Table of surface energy, band gap and electron affinity, films with (10-10) faces

For 7 films with (10-10) faces, the surface energy, band gap and electron affinity were calculated with r2SCAN in GPAW. The values are given below.

| crystal | crystal structure | film | surface energy (J/m²) | band gap (eV) | electron affinity (eV) |
|---|---|---|---|---|---|
| ZnSe(10-10) | P6_3mc | 10.3 Å | 0.49 | 1.921 | 3.884 |
| CdTe(10-10) | wurtzite | 4.0 Å | 0.22 | 2.135 | 3.423 |
| HgSe(10-10) | P3_121 | 13.5 Å | 0.33 | 1.371 | 4.662 |
| CdS(10-10) | wurtzite | 7.1 Å | 0.41 | 1.982 | 4.200 |
| ZnS(10-10) | P6_3mc | 10.9 Å | 0.91 | 1.442 | 3.896 |
| AlN(10-10) | wurtzite | 10.8 Å | 2.42 | 3.211 | 2.608 |
| InSb(10-10) | wurtzite | 4.0 Å | 0.35 | 1.415 | 3.624 |

Where the band gap is larger, the electron affinity is mostly smaller. Against the tendency, the electron affinity of CdS(10-10) is larger than that of InSb(10-10) (4.200 eV against 3.624 eV), although CdS(10-10) has the larger band gap (1.982 eV against 1.415 eV).